In this example we consider 12 point defects in crystals that contain antimony. For each of them the defect formation energy and maximum shift of a host atom were calculated at the PET-OMAD-S level using UPET 0.3.1, and the results are collected in the following table.

```
crystal     crystal structure                                                                                defect  defect formation energy (eV)  max. shift of a host atom (Å)
InSb                     Cmcm                                            In vacancy (site 2 of 2), cell of 23 atoms                           0.6                          2.830
SrCu2Sb2               P4/nmm                                     Cu-on-Sb antisite (4-fold site), cell of 30 atoms                           0.7                          0.233
GaIn4Sb5                  R3m                                                     Ga interstitial, cell of 31 atoms                           0.9                          2.685
BaSrPt2Sb6               Amm2                                            Pt vacancy (site 1 of 2), cell of 29 atoms                           0.9                          0.653
BiSbTe3                     –                           Te vacancy (next to 2 Bi and 1 Sb), sheet, cell of 19 atoms                           1.3                          0.157
Mg3Sb2                  P-3m1  Mg vacancy (7-fold site), −1.5% biaxial strain in the (0001) plane, cell of 44 atoms                           1.5                          0.364
AlGa5Sb6                 C222                                            Ga vacancy (site 3 of 3), cell of 23 atoms                           2.2                          0.367
Ga2SbP                    R3m                                            Sb vacancy (site 1 of 2), cell of 31 atoms                           2.2                          0.960
SrZn2Sb2                P-3m1                                                          Sb vacancy, cell of 29 atoms                           2.2                          0.899
K2HfSb2S6                 P-3                                                     Sb interstitial, cell of 34 atoms                           2.4                          0.235
Ga2SbAs                   R3m                                           Ga vacancy (next to 4 As), cell of 31 atoms                           2.8                          0.398
Y8SbAs3Te4               R-3m                                                      Y interstitial, cell of 33 atoms                           4.6                          0.511
```

Among these crystals, the defect formation energy is highest for the Y interstitial in Y8SbAs3Te4 and lowest for the In vacancy in InSb, with values of 4.6 eV and 0.6 eV respectively. We find no clear connection between defect formation energy and maximum shift of a host atom among these crystals. The defects considered here are neutral, and their energies refer to atoms exchanged with the pure elements.